The table below lists the formation energy, volume per atom and density of 16 crystals that contain yttrium, which I calculated with LDA in CP2K 2026.2. The column with the mean atomic mass needs no calculation, since the formula already fixes it.

| crystal | structure | formation energy (eV/atom) | volume per atom (Å³) | density (g/cm³) | mean atomic mass (u) |
|---|---|---|---|---|---|
| YInN2 | P4/mmm | -1.057 | 13.27 | 7.251 | 57.9 |
| YScInN3 | I4mm | -1.474 | 12.48 | 6.448 | 48.5 |
| Y2ScInN4 | P2/m | -1.650 | 12.78 | 6.395 | 49.2 |
| YSc2InN4 | R-3m | -1.704 | 12.01 | 6.045 | 43.7 |
| YSc2InN4 | C2/m | -1.705 | 12.02 | 6.040 | 43.7 |
| Y5AsTe3Se3 | P3m1 | -1.107 | 27.30 | 5.775 | 94.9 |
| Y2ScAlN4 | R-3m | -1.948 | 11.71 | 5.419 | 38.2 |
| YAlGa2N4 | Pm | -1.181 | 12.31 | 5.250 | 38.9 |
| Y2Sc5GaN8 | C222 | -1.988 | 11.58 | 5.239 | 36.5 |
| YSc5N6 | P-3m1 | -2.339 | 11.37 | 4.839 | 33.1 |
| YSc6N7 | R-3m | -2.349 | 11.30 | 4.793 | 32.6 |
| YP2 | P6/mmm | -0.849 | 17.66 | 4.729 | 50.3 |
| YScBN3 | I4mm | -1.069 | 11.31 | 4.567 | 31.1 |
| YGeSbS4 | I-4m2 | -0.934 | 22.02 | 4.434 | 58.8 |
| YScN2 | P-4m2 | -1.894 | 15.51 | 4.331 | 40.5 |
| YAl3 | Cu3Au type | -0.488 | 18.20 | 3.873 | 42.5 |

At one end of the range in volume per atom stands Y5AsTe3Se3 with 27.30 Å³, at the other YSc6N7 with 11.30 Å³. Where the mean atomic mass is higher, the volume per atom is mostly larger as well. I would point to Y2ScInN4 and YAl3 as a case that goes against this. Although Y2ScInN4 has the higher mean atomic mass (49.2 u, compared with 42.5 u), its volume per atom (12.78 Å³) is smaller than that of YAl3 (18.20 Å³). Of the crystals in the table, 12 contain nitrogen. Their mean volume per atom is 12.30 Å³, against 21.30 Å³ for the remaining ones. The mean atomic mass hardly separates YInN2 from YGeSbS4, at 57.9 u and 58.8 u, while the volume per atom does, at 13.27 Å³ and 22.02 Å³.